For 14 crystals of space group P312, the mean nearest-neighbour distance, density, band gap and formation energy were calculated at the PBE level in GPAW 26.7.0. The results are tabulated below.

| crystal | mean nearest-neighbour distance (Å) | density (g/cm³) | band gap (eV) | formation energy (eV/atom) |
|---|---|---|---|---|
| CaLiAlF6 | 1.914 | 2.851 | 7.6 | −3.54 |
| LiMgAlF6 | 1.884 | 3.073 | 7.4 | −3.38 |
| SrLiAlF6 | 1.934 | 3.262 | 7.3 | −3.55 |
| NaCaLaBr6 | 2.959 | 3.612 | 3.6 | −2.01 |
| LaTiTaO6 | 2.036 | 6.193 | 3.5 | −3.16 |
| SrNbAsO6 | 1.967 | 4.644 | 2.3 | −2.25 |
| SrMoSnO6 | 2.026 | 4.930 | 2.0 | −2.10 |
| BaMoGeO6 | 2.018 | 4.956 | 1.6 | −2.13 |
| NbPbAsO6 | 1.971 | 6.151 | 1.2 | −1.76 |
| MoSnPbO6 | 2.027 | 6.415 | 0.9 | −1.63 |
| AlInCu2O4 | 1.927 | 5.667 | 0.9 | −1.52 |
| MoGePbO6 | 1.999 | 6.280 | 0.7 | −1.65 |
| Al10WMo | 2.756 | 4.907 | 0.0 | −0.20 |
| Ti6VW3Si6 | 2.545 | 7.274 | 0.0 | −0.62 |

- A higher formation energy mostly went together with a smaller band gap.
- Against the tendency, NaCaLaBr6 shows a higher formation energy than SrNbAsO6 (−2.01 eV/atom vs. −2.25 eV/atom), while its band gap is larger (3.6 eV vs. 2.3 eV).
- Averaged over the 3 crystals that contain fluorine, the formation energy was −3.49 eV/atom. For the rest it was −1.73 eV/atom.
- The formation energy ranged from −3.55 eV/atom for SrLiAlF6 to −0.20 eV/atom for Al10WMo.

The PBE band gaps were expected to be somewhat smaller than measured ones, as is usual for this method.